Listed here are 12 crystals of space group P2/m with their density, mean nearest-neighbour distance and net spin moment per atom, calculated with PBEsol in the unnamed plane-wave code. Unlike the other columns, the mean atomic mass comes from the formula, not from the calculations.

| crystal | density (g/cm³) | mean nearest-neighbour distance (Å) | mean atomic mass (u) | net moment per atom (μB) |
|---|---|---|---|---|
| MgCo3O4 | 6.2 | 2.055 | 33.1 | 0.00 |
| In4Co7Au | 10.7 | 2.548 | 89.1 | 0.61 |
| VCuI2F | 5.7 | 2.403 | 77.5 | 0.00 |
| Mn3Co2Ni7 | 9.0 | 2.447 | 57.8 | 1.11 |
| La2Mn3Ir3Ge4 | 10.8 | 2.590 | 109.2 | 0.56 |
| Co8PdRu | 10.0 | 2.434 | 67.9 | 1.35 |
| HfTiW2O8 | 8.8 | 1.983 | 60.2 | 0.04 |
| TaVSe5 | 6.3 | 2.427 | 89.5 | 0.09 |
| MnNi3O4 | 6.7 | 2.075 | 36.9 | 0.00 |
| TiV3O8 | 4.6 | 1.900 | 27.4 | 0.25 |
| MnFe4Pd5 | 10.0 | 2.626 | 81.0 | 1.71 |
| Mn4Fe3Pd3Pt2 | 11.3 | 2.635 | 91.4 | 1.93 |

The 3 crystals that contain palladium have a mean net spin moment per atom of 1.66 μB. The others have a mean of 0.30 μB. The net spin moment per atom and the mean nearest-neighbour distance tend to rise together. The tendency does not hold for TiV3O8 and VCuI2F. Although the net spin moment per atom of TiV3O8 is larger (0.25 μB against 0.00 μB), its mean nearest-neighbour distance is smaller (1.900 Å against 2.403 Å).